## Distance to the site's neighbours and change in volume per atom of aluminium-doped crystals

The table lists the distance to the site's neighbours and change in volume per atom of 9 aluminium-doped crystals, which we calculate with GFN1-xTB in tblite 0.8.0.

| crystal | crystal structure | defect | mean distance to neighbours (Å) | change in volume (%) |
|---|---|---|---|---|
| Si7Ge3 | Cm | Al-doped, cell of 30 atoms | 2.48 | 0.69 |
| SiGe | Pmma | Al-doped, −1.2% biaxial strain in the (100) plane, cell of 32 atoms | 2.46 | 0.55 |
| SiGe2Sn | P3m1 | Al-doped, cell of 36 atoms | 2.55 | 0.33 |
| SiC | I-4m2 | Al-doped, +0.5% biaxial strain in the (001) plane, cell of 32 atoms | 2.06 | 0.74 |
| GaAs | wurtzite | Al-doped, cell of 48 atoms | 2.43 | -0.49 |
| B3PN2 | Cm | Al-doped, cell of 36 atoms | 1.76 | 4.90 |
| Si3Ge4Sn | Pmm2 | Al-doped, cell of 32 atoms | 2.49 | 0.46 |
| Ti | hcp | Al-doped, cell of 36 atoms | 2.93 | -1.38 |
| Si3Ge7 | R3m | Al-doped, cell of 40 atoms | 2.51 | 0.52 |

The distance to the site's neighbours ranges from 1.76 Å for Al-doped B3PN2 to 2.93 Å for Al-doped Ti. The data show a broad trend in which the change in volume per atom is smaller where the distance to the site's neighbours is larger. Compared with Al-doped GaAs, Al-doped Si3Ge7 has a larger distance to the site's neighbours (2.51 Å against 2.43 Å) but a larger change in volume per atom (0.52 % against -0.49 %), contrary to the trend.